### Change in volume per atom and distance to the site's neighbours of cadmium-doped crystals

The values in the table were obtained from rVV10 calculations in the unnamed plane-wave code and cover the change in volume per atom and distance to the site's neighbours of 17 cadmium-doped crystals.

```
crystal	crystal structure	defect	change in volume (%)	mean distance to neighbours (Å)
GeBi2Te4	R-3m	Cd-doped, cell of 28 atoms	-1.4	3.15
GeSb4Te6S	P-3m1	Cd-doped, cell of 48 atoms	-0.8	3.10
In3Te4	R-3m	Cd-doped, cell of 28 atoms	-0.7	3.07
AlGe2SbTe5	P3m1	Cd-doped, cell of 36 atoms	0.6	3.06
MoTe2	P6_3/mmc	Cd-doped, cell of 24 atoms	3.2	3.00
SiTe2	CdI2 type	Cd-doped, cell of 27 atoms	1.2	2.94
TiSe2	CdI2 type	Cd-doped, cell of 27 atoms	1.7	2.78
ZrS2	CdI2 type	Cd-doped, cell of 27 atoms	-2.1	2.73
InSe	P-6m2	Cd-doped, cell of 32 atoms	-0.6	2.71
GeSe	Pnma	Cd-doped, cell of 32 atoms	0.3	2.70
SnS2	CdI2 type	Cd-doped, cell of 27 atoms	-2.5	2.70
WS2	P6_3/mmc	Cd-doped, cell of 24 atoms	3.2	2.60
As2S3	P2_1/c	Cd-doped, cell of 40 atoms	-0.1	2.59
GaS	R-3m	Cd-doped, cell of 28 atoms	0.9	2.57
Zn2In2S5	R3m	Cd-doped, cell of 36 atoms	1.3	2.54
HgCN2	P2_1/c	Cd-doped, cell of 32 atoms	-2.0	2.25
MoO3	P2_1/m	Cd-doped, cell of 32 atoms	1.8	2.20
```

The largest distance to the site's neighbours in the table was found for Cd-doped GeBi2Te4 (3.15 Å), the smallest distance to the site's neighbours for Cd-doped MoO3 (2.20 Å). Within this set, knowing the distance to the site's neighbours of a crystal said little about its change in volume per atom. Averaged over the 6 crystals that contain tellurium, the distance to the site's neighbours was 3.05 Å. For the other crystals, the mean was 2.58 Å. With a distance to the site's neighbours of 2.60 Å for Cd-doped WS2 and 2.57 Å for Cd-doped GaS, the two crystals were close in distance to the site's neighbours, yet their change in volume per atom came out clearly apart, at 3.2 % and 0.9 %.